Here we have 6 crystals that contain iodine, and the table gives their minimum direct gap and volume per atom as we calculate them with r2SCAN+D3(BJ) in VASP. Unlike the other columns, the mean atomic mass follows from the formula rather than from the calculations.

```
crystal	structure	mean atomic mass (u)	minimum direct gap (eV)	volume per atom (Å³)
BaI2	CdI2 type	130.4	4.52	51.85
InI3	P2_1/c	123.9	2.57	44.04
BiIO	P4/nmm	117.3	2.20	24.59
Bi2S2ICl	Pmn2_1	107.4	2.32	28.37
Be4I5Br3	P1	75.9	4.91	32.03
Be2AsI	P3m1	55.0	2.51	21.78
```

Of all these crystals, BiIO shows the smallest minimum direct gap at 2.20 eV, while Be4I5Br3 reaches 4.91 eV, the largest minimum direct gap here. Minimum direct gap and volume per atom tend to move together here: a larger minimum direct gap usually comes with a larger volume per atom. Not every pair follows it. Be4I5Br3 has a minimum direct gap of 4.91 eV and BaI2 one of 4.52 eV, but the volume per atom of Be4I5Br3 is 32.03 Å³, which is smaller than the 51.85 Å³ of BaI2.